**Crystals that contain nickel and their density of states near the Fermi level and volume per atom**

Calculations with PBEsol in GPAW 26.7.0 provide the density of states near the Fermi level and volume per atom of 14 crystals that contain nickel, which are given in the table below. The mean atomic mass is not a result of the calculations. It follows directly from the chemical formula.

```
crystal     structure  DOS within 0.2 eV of the Fermi level (states/eV per atom)  mean atomic mass (u)  volume per atom (Å³)
In2Ni3Au        P-6m2                                                      0.577                100.45                 16.31
NiCu7            C2/m                                                      0.384                 62.94                 11.27
NiPd2RuGe2      P-6m2                                                      0.558                 86.31                 13.66
Ni4CuAuSn2       Amm2                                                      0.587                 91.59                 13.64
CoNiSi4          R-3m                                                      0.177                 38.33                 12.73
CoNiPbS4           Cm                                                      0.541                 64.72                 18.68
Ni3Pb2O2         R-3m                                                      0.433                 88.93                 15.56
InNiAu       P6_3/mmc                                                      0.442                123.49                 15.76
NiCu             Cmmm                                                      0.954                 61.12                 10.91
CoNi2Sn6       I4/mmm                                                      0.397                 98.73                 19.47
Ni2PtRuGe4         Pm                                                      0.316                 88.01                 14.46
Ni2AuSn          Cmcm                                                      0.533                108.27                 14.31
Fe2CoNi        I4/mmm                                                      1.159                 57.33                 10.88
CoNiRuSi6        P3m1                                                      0.351                 43.02                 13.46
```

The largest volume per atom is found for CoNi2Sn6 and the smallest for Fe2CoNi. A tendency can be seen in the table: a larger volume per atom mostly comes with a higher mean atomic mass. An exception is CoNiPbS4. Its volume per atom of 18.68 Å³ exceeds the 14.31 Å³ of Ni2AuSn, but its mean atomic mass, 64.72 u, is lower than that of Ni2AuSn, 108.27 u. With volume per atom values of 13.64 Å³ and 13.46 Å³, Ni4CuAuSn2 and CoNiRuSi6 are close in this respect. Their mean atomic masses, 91.59 u and 43.02 u, are not. For the 3 crystals that contain copper, the volume per atom averages 11.94 Å³, against 15.03 Å³ for the other crystals.